The table below lists the distance to the site's neighbours, density of states near the Fermi level and change in volume per atom of 7 point defects in crystals that contain lutetium, as calculated with PBEsol in VASP 6.6.1.

```
crystal     crystal structure                                                            defect  mean distance to neighbours (Å)  DOS within 0.4 eV of the Fermi level (states/eV per atom)  change in volume (%)
LuH2                   I4/mmm  Y-doped, −2% biaxial strain in the (001) plane, cell of 24 atoms                           2.1819                                                        0.2                  0.95
LuTiN2                 P4/mmm                                         C-doped, cell of 32 atoms                           2.2096                                                        0.3                  0.51
LuZnInNi                F-43m                                        Cu-doped, cell of 32 atoms                           2.7596                                                        0.5                 -0.43
LuN                    I4/mmm                 6.25% Hf, −0.8% biaxial strain in the (001) plane                           2.2594                                                        0.1                 -0.57
LuOs2                P6_3/mmc                                                          8.33% Ta                           3.0717                                                        0.9                 -0.71
LuIn3              Cu3Au type                                        Zr-doped, cell of 32 atoms                           3.1684                                                        0.4                 -0.72
Lu2AgIrBi2                R3m                                        Pt-doped, cell of 24 atoms                           2.8584                                                        0.2                 -0.79
```

The smallest distance to the site's neighbours was calculated for Y-doped LuH2, 2.1819 Å, whereas Zr-doped LuIn3 reaches the largest distance to the site's neighbours in the set, 3.1684 Å. An inverse relation between change in volume per atom and distance to the site's neighbours is observed: a larger change in volume per atom mostly goes with a smaller distance to the site's neighbours. A counterexample is Cu-doped LuZnInNi, whose change in volume per atom (-0.43 %) is larger than that of LuN with 6.25% Hf (-0.57 %) but whose distance to the site's neighbours (2.7596 Å) is larger than the value for LuN with 6.25% Hf (2.2594 Å).